# Table of shear modulus, volume per atom, formation energy and density for crystals that contain germanium

The following values of shear modulus, volume per atom, formation energy and density were obtained from SevenNet-l3i5 calculations in SevenNet 0.13.0 for 9 crystals that contain germanium.

```
crystal                shear modulus (GPa)  volume per atom (Å³)  formation energy (eV/atom)  density (g/cm³)
Zn2Co2Ru2SiGe (P-4m2)                23.88                 12.63                      -0.222            9.062
CoNiSiGe (P2_1/m)                    43.37                 12.76                      -0.394            7.102
NiIrSiGe (Pmn2_1)                    39.83                 14.16                      -0.482           10.309
PdPt3Ge4 (Pm)                        25.13                 16.88                      -0.487           12.075
CaMgGe (half-Heusler)                26.94                 26.20                      -0.504            2.895
NiPtSiGe (Pmn2_1)                    38.84                 14.65                      -0.516           10.048
PdRu3Si3Ge (Pm)                      60.78                 14.31                      -0.517            8.216
HfSiGeSnO8 (Pmmm)                   100.63                 10.91                      -2.167            6.668
Zr2GeSnO8 (P2/m)                     87.22                 12.28                      -2.416            5.656
```

The highest shear modulus in the table belongs to HfSiGeSnO8, at 100.63 GPa, and the lowest to Zn2Co2Ru2SiGe, at 23.88 GPa. Crystals with a higher formation energy tend to have a lower shear modulus. One exception concerns CoNiSiGe and CaMgGe. The formation energy is higher for CoNiSiGe (-0.394 eV/atom) than for CaMgGe (-0.504 eV/atom), while the shear modulus of CoNiSiGe, at 43.37 GPa, is higher than that of CaMgGe, at 26.94 GPa.